We calculated the density, lattice parameter a and density of states near the Fermi level of 6 crystals of space group Cmmm that contain silicon with PBEsol in CP2K 2026.2. The results are collected in the table. Mean atomic masses are obtained from the chemical formula, not from the calculations.

| crystal | mean atomic mass (u) | density (g/cm³) | a (Å) | DOS within 0.2 eV of the Fermi level (states/eV per atom) |
|---|---|---|---|---|
| TaSi | 105 | 11.3 | 3.54 | 0.403 |
| HfSi | 103 | 10.0 | 3.85 | 0.432 |
| ZrTaCo4Si4 | 62 | 8.1 | 5.16 | 0.455 |
| NbSi | 60 | 6.4 | 3.52 | 0.519 |
| ZrSi | 60 | 5.6 | 3.90 | 0.466 |
| TiVSi2 | 39 | 4.8 | 3.44 | 0.630 |

The density of states near the Fermi level and the mean atomic mass tend to run in opposite directions: a higher density of states near the Fermi level usually comes with a lower mean atomic mass.